The following entries cover 10 crystals of three elements. Their volume per atom, refractive index and Young's modulus are calculated values, obtained with PBEsol in the unnamed plane-wave code.

```
crystal,structure,volume per atom (Å³),long-wavelength refractive index,Young's modulus (GPa)
ScBr2Cl,Pm,31.1,1.91,16
AlGa2P3,I-4m2,20.2,3.13,126
Al2GaN3,P3m1,10.8,2.23,287
Ge5SnN8,Pm,13.0,2.35,169
MgPb2Br6,P-31m,31.6,2.24,30
GaAlP2,Pmc2_1,20.3,3.07,121
ScGa5N6,P3m1,11.8,2.48,206
BPO4,I-4,10.7,1.63,133
BaSr5O6,P-62m,17.1,2.03,112
Al3InO6,R-3,10.1,1.88,268
```

The Young's modulus is highest for Al2GaN3 and lowest for ScBr2Cl, the two values being 287 GPa and 16 GPa. There is a general tendency for the volume per atom to be smaller in crystals with a higher Young's modulus.

One exception is ScGa5N6: its Young's modulus of 206 GPa is higher than the 133 GPa of BPO4, but its volume per atom, 11.8 Å³, is larger than that of BPO4, 10.7 Å³. A mean Young's modulus of 221 GPa is found for the 3 crystals that contain nitrogen, and one of 115 GPa for the remainder.